The table below lists the linear thermal expansion coefficient at 300 K and shear modulus of 14 crystals of three elements, all calculated with r2SCAN in VASP 6.6.1.

| crystal | linear thermal expansion at 300 K (×10⁻⁶/K) | shear modulus (GPa) |
|---|---|---|
| GaB3N4 (P-43m) | 2.9 | 246.1 |
| SiGe3C4 (P-43m) | 3.1 | 168.4 |
| Si3GeO8 (Pmmm) | 4.2 | 203.5 |
| Al6As5N (P31m) | 4.3 | 50.5 |
| NbAlO4 (P2/c) | 4.4 | 96.3 |
| BeSnP2 (I-42d) | 4.9 | 55.2 |
| ZrMoSi (Pnma) | 6.1 | 107.3 |
| PtSnS4 (P2/m) | 9.5 | 33.7 |
| ZrAl2B6 (R-3m) | 9.9 | 127.3 |
| Co3PtSi4 (R3) | 10.2 | 88.5 |
| Ca2CuO3 (Immm) | 11.9 | 71.3 |
| MgSO4 (Cmcm) | 12.0 | 58.1 |
| Ba5Se4S (Immm) | 13.2 | 23.4 |
| TlAgS (Pnma) | 19.9 | 10.8 |

Looking down the linear thermal expansion coefficient at 300 K column, the values run from 2.9 ×10⁻⁶/K for GaB3N4 up to 19.9 ×10⁻⁶/K for TlAgS. Crystals with a higher shear modulus tend, on the whole, to have a smaller linear thermal expansion coefficient at 300 K. This does not hold for every pair. Although the shear modulus of ZrAl2B6 (127.3 GPa) is higher than that of Al6As5N (50.5 GPa), the linear thermal expansion coefficient at 300 K of ZrAl2B6 is larger: 9.9 ×10⁻⁶/K against 4.3 ×10⁻⁶/K. A further case runs against the trend. For Co3PtSi4 the shear modulus is 88.5 GPa and for BeSnP2 it is 55.2 GPa, so Co3PtSi4 has the higher shear modulus. Even so, the linear thermal expansion coefficient at 300 K of Co3PtSi4, 10.2 ×10⁻⁶/K, is larger than the 4.9 ×10⁻⁶/K of BeSnP2. If we group together the 4 crystals that contain sulfur, their linear thermal expansion coefficients at 300 K average 13.6 ×10⁻⁶/K. The other crystals average 6.2 ×10⁻⁶/K.